# Table of maximum shift of a host atom and outward shift of the neighbours for nitrogen vacancies

The table lists the maximum shift of a host atom and outward shift of the neighbours of 13 nitrogen vacancies, calculated with PET-OMat-S in UPET.

```
crystal,crystal structure,defect,max. shift of a host atom (Å),mean outward shift of neighbours (Å)
HfNbCN,R3m,"N vacancy, cell of 27 atoms",0.1,0.05
Sc2AlGaN4,P3m1,"N vacancy (next to 1 Al and 3 Sc), cell of 31 atoms",0.1,-0.03
ZrHf3C2N2,Pm,"N vacancy (next to 5 Hf and 1 Zr), cell of 31 atoms",0.1,0.06
Ca2IN,R-3m,"N vacancy, cell of 27 atoms",0.2,0.16
YSc4N5,R-3m,"N vacancy (site 3 of 3), cell of 29 atoms",0.1,0.12
AlB5N6,R3,"N vacancy (site 1 of 4), cell of 47 atoms",0.1,0.10
Sc2Al2InN5,R-3m,"N vacancy (next to 3 Al and 3 Sc), cell of 39 atoms",0.1,0.06
Nb4CN3,Fmm2,"N vacancy (site 2 of 2), cell of 23 atoms",0.0,0.02
YMo4N5,P4/mmm,"N vacancy (4-fold site), cell of 29 atoms",0.2,-0.15
AlGa2N3,P6_3mc,"N vacancy (next to 3 Al and 1 Ga), cell of 47 atoms",0.1,-0.01
Sc3GaN4,Pmmm,"N vacancy (site 2 of 3), cell of 31 atoms",0.4,0.01
Al4GaN5,R-3m,"N vacancy (site 2 of 3), cell of 39 atoms",0.0,0.02
TaMoN2,P-3m1,"N vacancy, cell of 35 atoms",0.0,0.02
```

The largest outward shift of the neighbours here belongs to the N vacancy in Ca2IN (0.16 Å), and the smallest to the N vacancy in YMo4N5 (-0.15 Å). The outward shift of the neighbours and the maximum shift of a host atom do not appear to be related in any consistent way here.